For 9 crystals of space group Im-3, the lattice parameter a and density were computed with r2SCAN using the unnamed plane-wave code, and the results are collected in the following table.

| crystal | a (Å) | density (g/cm³) |
|---|---|---|
| IrP3 | 8.043 | 7.28 |
| CeRu4P12 | 8.061 | 5.81 |
| EuRu4P12 | 8.068 | 5.87 |
| LaRu4P12 | 8.085 | 5.75 |
| IrAs3 | 8.515 | 8.97 |
| NaFe4Sb12 | 9.185 | 7.32 |
| NaNi4Sb12 | 9.243 | 7.23 |
| LaOs4Sb12 | 9.367 | 9.54 |
| CaOs4Sb12 | 9.371 | 9.13 |

When the crystals are compared in pairs, the one with the higher density usually also has the larger lattice parameter a. This does not hold for IrP3 compared with LaRu4P12. With a higher density, 7.28 g/cm³ versus 5.75 g/cm³, IrP3 nonetheless has a smaller lattice parameter a, 8.043 Å versus 8.085 Å.

For the subset of 3 crystals that contain ruthenium, the average density amounts to 5.81 g/cm³, whereas the other crystals average 8.25 g/cm³. The lowest density was calculated for LaRu4P12, 5.75 g/cm³, whereas LaOs4Sb12 reaches the highest density in the set, 9.54 g/cm³.